For 13 crystals that contain selenium we calculated the Young's modulus, density, Debye temperature and Poisson's ratio with MACE-MPA-0 in MACE, and the table collects the results.

| crystal | Young's modulus (GPa) | density (g/cm³) | elastic Debye temperature (K) | Poisson's ratio |
|---|---|---|---|---|
| GaTlTeSe (C2) | 20.59 | 6.22 | 120 | 0.2470 |
| Cu4Te2SeS (P3m1) | 33.26 | 5.74 | 172 | 0.4002 |
| TiTaTe2Se2 (Pm) | 33.96 | 6.45 | 161 | 0.2086 |
| ZnHg3Se2S2 (P3m1) | 35.13 | 6.81 | 153 | 0.3660 |
| InCuSe2 (Amm2) | 39.99 | 5.49 | 187 | 0.3558 |
| Ga2GeSe (I-42d) | 46.35 | 4.90 | 216 | 0.3318 |
| Sr2YInSe5 (Cmc2_1) | 50.67 | 5.02 | 217 | 0.2598 |
| Mg4CdTe4Se (R-3m) | 56.22 | 5.11 | 232 | 0.2889 |
| Sc2TeSeO (P1) | 58.51 | 5.15 | 256 | 0.2878 |
| Sc2AlInSe6 (R3) | 61.10 | 4.88 | 251 | 0.3319 |
| Ta4FeTe4Se4 (F-43m) | 74.30 | 8.23 | 211 | 0.3210 |
| Zn4SeS3 (P-43m) | 77.70 | 4.31 | 317 | 0.3071 |
| Ge3Se2S (P-3m1) | 84.07 | 5.17 | 299 | 0.2812 |

If you scan the density column, the top value belongs to Ta4FeTe4Se4 with 8.23 g/cm³ and the bottom value to Zn4SeS3 with 4.31 g/cm³. If you sort by density, the Debye temperature tends to drop as you go along. It is a tendency, not a strict rule. Not every pair fits. For Ge3Se2S the density is 5.17 g/cm³ and for Ga2GeSe it is 4.90 g/cm³, so Ge3Se2S is ahead there. Its Debye temperature, however, is higher: 299 K for Ge3Se2S, 216 K for Ga2GeSe. For the 6 crystals that contain tellurium, the density averages 6.15 g/cm³, compared with 5.23 g/cm³ for the remaining ones.

Calculations like these do not tell us whether all of these crystals can be made, and some exist only on paper.